Calculated mean nearest-neighbour distance, density and formation energy for crystals of space group I4/m

We calculate the mean nearest-neighbour distance, density and formation energy of 9 crystals of space group I4/m with r2SCAN, using VASP 6.6.1, and collect the results below.

```
crystal,mean nearest-neighbour distance (Å),density (g/cm³),formation energy (eV/atom)
AlPt4,2.72,17.84,-0.49
Pd4Mo,2.72,11.65,-0.09
Zr4HfN5,2.26,8.52,-1.99
AlNi4,2.44,7.99,-0.29
Ba2ZrPbO6,2.25,7.26,-2.83
Nb4N5,2.11,7.24,-1.28
Sr2CuWO6,2.07,6.89,-2.50
Ag4TeS5,2.62,6.16,-0.05
YAl4N5,1.97,4.55,-1.36
```

In general, where the mean nearest-neighbour distance is larger, the formation energy is higher too. One exception is Ba2ZrPbO6 compared with YAl4N5. Its mean nearest-neighbour distance is larger (2.25 Å against 1.97 Å), while its formation energy is lower (-2.83 eV/atom against -1.36 eV/atom). Ag4TeS5 has the highest formation energy in the table, at -0.05 eV/atom, and Ba2ZrPbO6 the lowest, at -2.83 eV/atom.